Calculated with GLLB-SC in GPAW 26.7.0, the band gaps of 15 crystals of space group P3m1 are set out below. The geometries were taken from an earlier relaxation with PBE+D3(BJ). The column of mean atomic mass follows directly from each formula rather than from the calculations. Calculations of this kind do not show whether all of these crystals can be made, and some of them exist only on paper.

```json
[
  {"crystal": "W2SeS3", "mean atomic mass (u)": 90, "band gap (eV)": 1.289},
  {"crystal": "W4Se3S5", "mean atomic mass (u)": 94, "band gap (eV)": 1.028},
  {"crystal": "Mo2TeSeS2", "mean atomic mass (u)": 77, "band gap (eV)": 0.756},
  {"crystal": "W4Te3Se5", "mean atomic mass (u)": 126, "band gap (eV)": 0.937},
  {"crystal": "ZrHf3Se4S4", "mean atomic mass (u)": 89, "band gap (eV)": 1.243},
  {"crystal": "ZrHfSe2S2", "mean atomic mass (u)": 82, "band gap (eV)": 1.197},
  {"crystal": "W2Se3S", "mean atomic mass (u)": 106, "band gap (eV)": 1.274},
  {"crystal": "MgIBr", "mean atomic mass (u)": 77, "band gap (eV)": 5.684},
  {"crystal": "Mo4Se7S", "mean atomic mass (u)": 81, "band gap (eV)": 0.960},
  {"crystal": "PbI2", "mean atomic mass (u)": 154, "band gap (eV)": 3.656},
  {"crystal": "W3MoSe6S2", "mean atomic mass (u)": 99, "band gap (eV)": 0.747},
  {"crystal": "Ga8Te2Se5S", "mean atomic mass (u)": 77, "band gap (eV)": 0.793},
  {"crystal": "W2TeSe3", "mean atomic mass (u)": 122, "band gap (eV)": 1.177},
  {"crystal": "W4TeSe7", "mean atomic mass (u)": 118, "band gap (eV)": 1.072},
  {"crystal": "ZrSnSe2S2", "mean atomic mass (u)": 72, "band gap (eV)": 1.298}
]
```

Judged from this table, band gap and mean atomic mass are not related in any obvious manner. The 10 crystals that contain sulfur have a mean band gap of 1.058 eV, against 2.505 eV for the rest.